# Computed volume per atom, Young's modulus and Poisson's ratio of crystals that contain indium

For 12 crystals that contain indium, volume per atom, Young's modulus and Poisson's ratio were calculated with PET-MAD-S 1.6 in UPET. The table sums up what came out.

```
crystal        structure  volume per atom (Å³)  Young's modulus (GPa)  Poisson's ratio
InAgS2             I-42d                 24.61                  29.54             0.41
In5AgAu4              Pm                 22.07                  32.59             0.40
Li2AlInSe4           I-4                 24.75                  45.37             0.29
InAg6Bi             Pmm2                 19.55                  50.72             0.39
GaIn3Sb2P2          Fmm2                 28.52                  69.99             0.28
Al2In4SbAs3P2         P1                 26.49                  77.40             0.29
GaIn3P4               Cm                 24.30                  88.60             0.28
In4PN3             P-43m                 17.78                 114.54             0.33
YAl2InN4            P3m1                 13.53                 115.74             0.37
Ga2InB2As5         I-4m2                 19.77                 130.50             0.24
AlGaInN3            I4mm                 10.88                 262.75             0.27
Al4GaInN6             Pm                 11.38                 278.77             0.26
```

In most cases a larger volume per atom goes along with a lower Young's modulus. The trend breaks for Al2In4SbAs3P2 and In5AgAu4. With 26.49 Å³ against 22.07 Å³, the volume per atom of Al2In4SbAs3P2 is larger, while its Young's modulus of 77.40 GPa is higher than the 32.59 GPa of In5AgAu4. GaIn3Sb2P2 and InAgS2 do not follow the trend either. The volume per atom of GaIn3Sb2P2 is larger (28.52 Å³ versus 24.61 Å³), while its Young's modulus is higher (69.99 GPa versus 29.54 GPa for InAgS2). Averaged over the 4 crystals that contain nitrogen, the volume per atom is 13.39 Å³. The others average 23.76 Å³.